For 8 crystals that contain tantalum, the shear modulus, maximum zone-centre phonon frequency without LO shift and elastic constant C33 were calculated with PET-OMAD-S in UPET and are given in the table.

```
crystal              shear modulus (GPa)  max. phonon at Γ, no LO shift (cm⁻¹)  C33 (GPa)
Zr3Ta2MoC6 (P3m1)                  162.9                                697.20        434
HfTa2Nb2N5 (I4/mmm)                133.8                                632.26        578
TaNb4C5 (P-6m2)                    114.8                                641.36        607
Li2TaAsO6 (P4/m)                   112.7                                864.40        460
TaAlSiC (R3m)                       83.9                                628.81        316
Ta3Nb3Ge2 (R32)                     71.1                                245.37        248
Ta2Rh (I4/mcm)                      54.6                                308.40        355
TaNbCu6Se8 (P-42m)                  21.9                                308.96         75
```

Zr3Ta2MoC6 has the highest shear modulus of the table, 162.9 GPa, and TaNbCu6Se8 the lowest, 21.9 GPa. Crystals with a higher elastic constant C33 tend to have a higher shear modulus as well. An exception is TaNb4C5: its elastic constant C33 is higher than that of Zr3Ta2MoC6 (607 GPa against 434 GPa), yet its shear modulus is lower (114.8 GPa against 162.9 GPa). For the 3 crystals that contain carbon, the shear modulus averages 120.5 GPa. The remaining crystals average 78.8 GPa.